Point defects in crystals that contain carbon: maximum gap near the Fermi level and change in volume per atom

Below you find the maximum gap near the Fermi level and change in volume per atom of 11 point defects in crystals that contain carbon. None of these values were measured. They were calculated with GFN1-xTB in tblite.

| crystal | crystal structure | defect | max. gap near the Fermi level (eV) | change in volume (%) |
|---|---|---|---|---|
| SiC2 | P3m1 | 6.25% Ga | 0.51 | 8.0 |
| GeC | P3m1 | B-doped, cell of 40 atoms | 2.67 | 1.0 |
| SiGe5C6 | P31m | P-doped, cell of 36 atoms | 1.67 | 4.5 |
| TiSi4C5 | R3m | Al-doped, cell of 40 atoms | 0.20 | 0.7 |
| Si3PbC4 | P3m1 | Ta-doped, cell of 32 atoms | 0.89 | -1.5 |
| SiC7 | P-42m | Ge-doped, −1% biaxial strain in the (001) plane, cell of 32 atoms | 4.54 | 0.3 |
| C | diamond | As-doped, +0.5% biaxial strain in the (111) plane, cell of 32 atoms | 3.26 | 5.1 |
| SiC | Imm2 | B-doped, +2.25% biaxial strain in the (110) plane, cell of 32 atoms | 1.56 | 0.7 |
| Si5SnC6 | P3m1 | P-doped, cell of 48 atoms | 1.01 | 2.1 |
| Si7SnC8 | Pm | 6.25% N | 2.12 | -0.5 |
| Si4SnC5 | P3m1 | Sc-doped, cell of 40 atoms | 1.10 | -1.5 |

Next, compare the change in volume per atom with the maximum gap near the Fermi level. In this table, the two show no clear relation.